For 8 crystals of space group Pm that contain selenium, the table gives the density, mean nearest-neighbour distance and minimum direct gap. These are calculated values, obtained with r2SCAN in VASP. Unlike the other columns, the mean atomic mass needs no calculation of this kind, since the formula alone fixes it.

| crystal | density (g/cm³) | mean nearest-neighbour distance (Å) | mean atomic mass (u) | minimum direct gap (eV) |
|---|---|---|---|---|
| Zn2Pb6Se5S3 | 7.0 | 2.6867 | 117 | 0.988 |
| Hg2Pb6Se5S3 | 7.8 | 2.7366 | 133 | 1.185 |
| Mg2Zn2Se3S | 3.9 | 2.4266 | 56 | 2.414 |
| MgZn3Te2Se2 | 5.0 | 2.5236 | 79 | 1.607 |
| Pb2TeSe | 8.0 | 3.0952 | 155 | 0.822 |
| Al4SeS3 | 2.5 | 2.3149 | 35 | 2.109 |
| Zn3HgTe2Se2 | 6.2 | 2.5385 | 101 | 0.672 |
| Cd2Pb6Se5S3 | 7.6 | 2.9360 | 122 | 0.883 |

Every crystal stands at the same place whether we sort by mean atomic mass or by density. A clear trend appears in Zn2Pb6Se5S3 7.0 g/cm³, Cd2Pb6Se5S3 7.6 g/cm³, Hg2Pb6Se5S3 7.8 g/cm³: as one element moves down its group, the density goes up at each step.